# Comparing elastic constant C33, Poisson's ratio, Young's modulus and Debye temperature across crystals of space group P-6m2

We calculated the elastic constant C33, Poisson's ratio, Young's modulus and Debye temperature of 16 crystals of space group P-6m2 with PBEsol. The calculations were run in VASP 6.6.1. The results are in the table.

| crystal | C33 (GPa) | Poisson's ratio | Young's modulus (GPa) | elastic Debye temperature (K) |
|---|---|---|---|---|
| SiC | 534 | 0.1876 | 374.7 | 1064.2 |
| WN2 | 1018 | 0.2387 | 594.1 | 686.4 |
| NbAlWC | 340 | 0.2389 | 323.2 | 509.2 |
| ZrHfC2 | 352 | 0.2434 | 374.6 | 558.8 |
| VWN2 | 852 | 0.2354 | 598.1 | 712.7 |
| GaAg2Au | 180 | 0.3760 | 90.1 | 216.9 |
| Y4P2Se3 | 122 | 0.3637 | 50.6 | 226.2 |
| BaCuAs | 99 | 0.2408 | 91.9 | 276.4 |
| ZrTaN2 | 592 | 0.2631 | 439.9 | 584.0 |
| Cu3Ag3Sn2 | 169 | 0.3577 | 94.6 | 251.7 |
| Ni7Si4 | 341 | 0.3463 | 191.1 | 474.0 |
| KSrCO3F | 108 | 0.2984 | 59.1 | 360.1 |
| Y4As2Se3 | 116 | 0.3320 | 61.0 | 236.0 |
| BaAlPb | 49 | 0.2212 | 58.9 | 201.6 |
| TiV2CN2 | 805 | 0.2300 | 488.9 | 924.7 |
| ZrTaAlC | 276 | 0.2328 | 269.6 | 478.7 |

The elastic constant C33 is highest for WN2, at 1018 GPa. It is lowest for BaAlPb, at 49 GPa. There is a trend in the table. Crystals with a higher Young's modulus tend to have a higher elastic constant C33. BaCuAs does not fit the trend when compared with Y4P2Se3. It has the higher Young's modulus of the two (91.9 GPa and 50.6 GPa). However, its elastic constant C33 is lower (99 GPa and 122 GPa). Of the crystals in the table, 4 contain nitrogen. On average, their elastic constant C33 is 817 GPa. For the remaining ones it is 224 GPa.